# Formation energy and Poisson's ratio for a set of crystals of space group Fd-3m

This table gives calculated values of formation energy and Poisson's ratio for 6 crystals of space group Fd-3m. The calculations were done with PBE in CP2K.

```
crystal	formation energy (eV/atom)	Poisson's ratio
CsAlS2	-1.1108	0.33
Sn3N4	0.3323	0.22
Ge3N4	0.0977	0.19
Lu2Hf2O7	-3.5518	0.26
WS2	-0.4823	0.24
Lu2Zr2O7	-3.4068	0.28
```

The highest formation energy in this table is that of Sn3N4, 0.3323 eV/atom, while the lowest is that of Lu2Hf2O7, -3.5518 eV/atom. In most cases, a crystal whose Poisson's ratio is higher has a lower formation energy. Compare CsAlS2 with Lu2Hf2O7. Although CsAlS2 has the higher Poisson's ratio of the two (0.33 and 0.26), its formation energy of -1.1108 eV/atom is higher than the -3.5518 eV/atom of Lu2Hf2O7.